Table of effective electron mass and band gap for crystals that contain phosphorus

For this report I calculated the effective electron mass and band gap of 12 crystals that contain phosphorus with r2SCAN, using VASP 6.6.1, and the results are collected in the table. For the geometry of each crystal I used structures relaxed earlier with LDA.

\begin{tabular}{lrrr}
\hline
crystal & structure & electron mass (mₑ) & band gap (eV) \\
\hline
In4As3P & Pc & 0.04 & 0.54 \\
In3As2P & Imm2 & 0.04 & 0.63 \\
Al3P3N8 & P-6 & 0.49 & 0.79 \\
Al6Sb2As3P & Pmm2 & 0.38 & 1.12 \\
Ga2AsP & P3m1 & 0.19 & 1.13 \\
Zn2SiGeP4 & I-4 & 0.48 & 1.31 \\
GaIn2P3 & Cm & 0.11 & 1.33 \\
AlGaIn2As2P2 & Pmm2 & 0.12 & 1.39 \\
IrPS & Pmn2\_1 & 0.45 & 1.48 \\
YAlAsP & R3m & 0.52 & 1.57 \\
Pb3AsPO8 & R3m & 0.60 & 3.66 \\
AlPO4 & C222\_1 & 0.54 & 6.38 \\
\hline
\end{tabular}

The band gap ranges from 0.54 eV for In4As3P to 6.38 eV for AlPO4. When I compared the band gap with the effective electron mass, a larger band gap was most of the time linked to a larger effective electron mass. An example that breaks the pattern is AlGaIn2As2P2 compared with Al3P3N8. Its band gap (1.39 eV) is larger than that of Al3P3N8 (0.79 eV), and still its effective electron mass (0.12 mₑ) is smaller than the 0.49 mₑ of Al3P3N8. Although the band gap of Zn2SiGeP4 (1.31 eV) hardly differs from that of GaIn2P3 (1.33 eV), the effective electron mass is 0.48 mₑ in one case and 0.11 mₑ in the other.